The band gaps of crystals that contain calcium

For 11 crystals that contain calcium, we calculated the band gaps with WC, using Quantum ESPRESSO. The results are collected in the table below. The geometries used throughout were relaxed beforehand with PBEsol, a different method from the one used for the properties. The mean atomic mass needs no calculation beyond the formula of each crystal. Calculations of this kind do not tell us whether all of these crystals can be made, and some of them exist only on paper.

```
crystal	mean atomic mass (u)	band gap (eV)
Ca3VAs2C (P-6m2)	47.58	0.00
SrCa2Zr2Nb2O12 (R-3m)	38.32	2.26
CaAl2Ge2 (P-3m1)	47.86	0.00
BaCaHf2O6 (P4/mmm)	63.04	3.68
CaTi3Pb2O9 (P4mm)	49.47	1.82
CaTiO3 (cubic perovskite)	27.19	1.90
CaSn3Pb2O9 (P4mm)	63.64	1.22
Ca2MgZnI2N2 (Cmm2)	56.46	0.65
Ca2MgHgI2N2 (Cmm2)	73.36	0.83
CaMoSO2 (P4/mmm)	40.02	0.00
Ca2N (R-3m)	31.39	0.00
```

The band gap and the mean atomic mass vary largely independently of each other across the table. Of the crystals listed, 6 contain oxygen. Their band gap averages 1.81 eV, against 0.30 eV for the remaining ones.